All values in the table were calculated with PBEsol in VASP and give the c-axis lattice thermal conductivity at 300 K, minimum direct gap and density of 8 crystals that contain magnesium.

| crystal | structure | c-axis lattice thermal conductivity at 300 K (W/(m K)) | minimum direct gap (eV) | density (g/cm³) |
|---|---|---|---|---|
| CsMgCl3 | P6_3/mmc | 3.0 | 5.2 | 3.2 |
| MgSe | NiAs type | 6.3 | 2.4 | 4.2 |
| MgAl2Se4 | I-42m | 5.2 | 2.1 | 3.8 |
| KMgP | P4/nmm | 1.9 | 1.8 | 2.1 |
| MgZn3Se4 | I-42m | 11.8 | 1.5 | 4.8 |
| MgZn4Te5 | I-4m2 | 7.3 | 1.3 | 5.3 |
| MgZn3O4 | P-4m2 | 26.7 | 1.1 | 5.0 |
| MgScNO | P4/mmm | 24.7 | 0.8 | 3.9 |

The c-axis lattice thermal conductivity at 300 K is highest for MgZn3O4 (26.7 W/(m K)) and lowest for KMgP (1.9 W/(m K)). Where the c-axis lattice thermal conductivity at 300 K is higher, the minimum direct gap is mostly smaller. Against this tendency, MgSe has a higher c-axis lattice thermal conductivity at 300 K than KMgP (6.3 W/(m K) and 1.9 W/(m K)) and still a larger minimum direct gap (2.4 eV and 1.8 eV).